Maximum zone-centre phonon frequency without LO shift, elastic constant C11 and minimum optical phonon frequency of crystals of space group R3m

The table below lists the maximum zone-centre phonon frequency without LO shift, elastic constant C11 and minimum optical phonon frequency of 12 crystals of space group R3m, calculated with PET-MAD-S 1.6 in UPET.

```json
[
  {"crystal": "ZnHg4Se5", "max. phonon at Γ, no LO shift (cm⁻¹)": 216, "C11 (GPa)": 70, "min. optical phonon at Γ (cm⁻¹)": 18.24},
  {"crystal": "MgZn3HgS5", "max. phonon at Γ, no LO shift (cm⁻¹)": 394, "C11 (GPa)": 99, "min. optical phonon at Γ (cm⁻¹)": 25.18},
  {"crystal": "GeSnPb2", "max. phonon at Γ, no LO shift (cm⁻¹)": 182, "C11 (GPa)": 64, "min. optical phonon at Γ (cm⁻¹)": 27.08},
  {"crystal": "Al2In3As2P3", "max. phonon at Γ, no LO shift (cm⁻¹)": 439, "C11 (GPa)": 114, "min. optical phonon at Γ (cm⁻¹)": 36.95},
  {"crystal": "MgZnTe2", "max. phonon at Γ, no LO shift (cm⁻¹)": 272, "C11 (GPa)": 67, "min. optical phonon at Γ (cm⁻¹)": 43.28},
  {"crystal": "Al3GaInP5", "max. phonon at Γ, no LO shift (cm⁻¹)": 470, "C11 (GPa)": 141, "min. optical phonon at Γ (cm⁻¹)": 51.20},
  {"crystal": "MgGeSeS", "max. phonon at Γ, no LO shift (cm⁻¹)": 266, "C11 (GPa)": 106, "min. optical phonon at Γ (cm⁻¹)": 57.39},
  {"crystal": "Si7Ge3", "max. phonon at Γ, no LO shift (cm⁻¹)": 495, "C11 (GPa)": 158, "min. optical phonon at Γ (cm⁻¹)": 60.87},
  {"crystal": "NaBiSeS", "max. phonon at Γ, no LO shift (cm⁻¹)": 225, "C11 (GPa)": 80, "min. optical phonon at Γ (cm⁻¹)": 72.80},
  {"crystal": "TiTa2NbC4", "max. phonon at Γ, no LO shift (cm⁻¹)": 651, "C11 (GPa)": 440, "min. optical phonon at Γ (cm⁻¹)": 85.22},
  {"crystal": "Ti2Si3C5", "max. phonon at Γ, no LO shift (cm⁻¹)": 847, "C11 (GPa)": 369, "min. optical phonon at Γ (cm⁻¹)": 103.08},
  {"crystal": "B2CS", "max. phonon at Γ, no LO shift (cm⁻¹)": 1058, "C11 (GPa)": 537, "min. optical phonon at Γ (cm⁻¹)": 283.21}
]
```

B2CS has the highest elastic constant C11 in the table, at 537 GPa, and GeSnPb2 the lowest, at 64 GPa. As a rule, the elastic constant C11 and the maximum zone-centre phonon frequency without LO shift go up together here, though not in every case. It does not hold for NaBiSeS and MgZnTe2. Here the crystal with the higher elastic constant C11, NaBiSeS (80 GPa against 67 GPa), is also the one whose maximum zone-centre phonon frequency without LO shift is lower (225 cm⁻¹ against 272 cm⁻¹). For the 3 crystals that contain carbon, the mean elastic constant C11 is 449 GPa, while the other crystals average 100 GPa.

Not every crystal here has necessarily been made. Calculations like these cannot tell which ones can be, and some exist only on paper.